# Calculated density of states near the Fermi level and work function of films with (11-20) faces

The table below lists the density of states near the Fermi level and work function of 12 films with (11-20) faces. All values were calculated with PBE in GPAW 26.7.0.

<table>
<tr><th>crystal</th><th>crystal structure</th><th>film</th><th>DOS within 0.2 eV of the Fermi level (states/eV per atom)</th><th>work function (eV)</th></tr>
<tr><td>Zr3Hf2Al(11-20)</td><td>–</td><td>10 Å, Al at the surface</td><td>1.227</td><td>3.6</td></tr>
<tr><td>TiCu(11-20)</td><td>WC type</td><td>4.1 Å</td><td>1.353</td><td>3.6</td></tr>
<tr><td>ZrTaCN(11-20)</td><td>P3m1</td><td>6.3 Å</td><td>0.480</td><td>3.6</td></tr>
<tr><td>NbP(11-20)</td><td>WC type</td><td>6.7 Å</td><td>0.678</td><td>4.0</td></tr>
<tr><td>Al(11-20)</td><td>–</td><td>10 Å, Al at the surface</td><td>0.505</td><td>4.1</td></tr>
<tr><td>CaYSi4(11-20)</td><td>–</td><td>8 Å, Y at the surface</td><td>0.499</td><td>4.3</td></tr>
<tr><td>NiPdBi2(11-20)</td><td>P-3m1</td><td>8.5 Å</td><td>0.627</td><td>4.3</td></tr>
<tr><td>Ta2W3N5(11-20)</td><td>–</td><td>7 Å, Ta at the surface</td><td>0.492</td><td>4.4</td></tr>
<tr><td>PdTeSe(11-20)</td><td>P3m1</td><td>9.8 Å</td><td>0.303</td><td>4.6</td></tr>
<tr><td>CoNi2PdSi6Ge2(11-20)</td><td>–</td><td>8 Å, Pd at the surface</td><td>0.237</td><td>4.6</td></tr>
<tr><td>Si5C(11-20)</td><td>–</td><td>7 Å, Si at the surface</td><td>0.196</td><td>4.9</td></tr>
<tr><td>CoPtSi4(11-20)</td><td>R-3m</td><td>7.8 Å</td><td>0.423</td><td>5.0</td></tr>
</table>

The work function and the density of states near the Fermi level tend to move in opposite directions: where the work function is larger, the density of states near the Fermi level is mostly lower. NiPdBi2(11-20) and ZrTaCN(11-20) go against this. With 4.3 eV, NiPdBi2(11-20) has the larger work function (for ZrTaCN(11-20) it is 3.6 eV), but the density of states near the Fermi level of NiPdBi2(11-20), 0.627 states/eV per atom, is higher than that of ZrTaCN(11-20), 0.480 states/eV per atom.